# Effective hole mass and band gap in crystals of space group P-1

Below you find the effective hole mass and band gap of 11 crystals of space group P-1. None of these values were measured. They were calculated with PBEsol in VASP 6.6.1.

<table>
<tr><th>crystal</th><th>hole mass (mₑ)</th><th>band gap (eV)</th></tr>
<tr><td>Al2SiO5</td><td>2.39</td><td>5.530</td></tr>
<tr><td>Ca2MgP2H4O10</td><td>2.89</td><td>5.527</td></tr>
<tr><td>ZrHf3O8</td><td>2.61</td><td>3.810</td></tr>
<tr><td>LaB2BrO4</td><td>1.56</td><td>3.679</td></tr>
<tr><td>Hf2SiSnO8</td><td>1.99</td><td>2.952</td></tr>
<tr><td>Rb4GeO4</td><td>4.11</td><td>2.631</td></tr>
<tr><td>TiNbSbO6</td><td>0.93</td><td>2.294</td></tr>
<tr><td>SiGe2SnO8</td><td>1.32</td><td>1.779</td></tr>
<tr><td>Ti2GeSnO8</td><td>1.86</td><td>1.550</td></tr>
<tr><td>Sc6Al3Ga2InN12</td><td>0.63</td><td>1.180</td></tr>
<tr><td>PdPtAs4</td><td>0.76</td><td>0.323</td></tr>
</table>

The effective hole mass and the band gap tend to move together. Where the effective hole mass is larger, the band gap is usually larger too. A few crystals may not follow this. Be careful with this trend. For Rb4GeO4, the effective hole mass is 4.11 mₑ and the band gap is 2.631 eV. For Al2SiO5, the effective hole mass is 2.39 mₑ and the band gap is 5.530 eV. Here the larger effective hole mass comes with a band gap that is smaller. The same kind of exception appears with Ti2GeSnO8 and TiNbSbO6. With 1.86 mₑ, Ti2GeSnO8 has the larger effective hole mass of the two, since TiNbSbO6 has 0.93 mₑ. Its band gap, however, is smaller. It is 1.550 eV for Ti2GeSnO8 and 2.294 eV for TiNbSbO6. Let us start with the effective hole mass. Rb4GeO4 has the largest effective hole mass in the table, at 4.11 mₑ. Sc6Al3Ga2InN12 has the smallest, at 0.63 mₑ.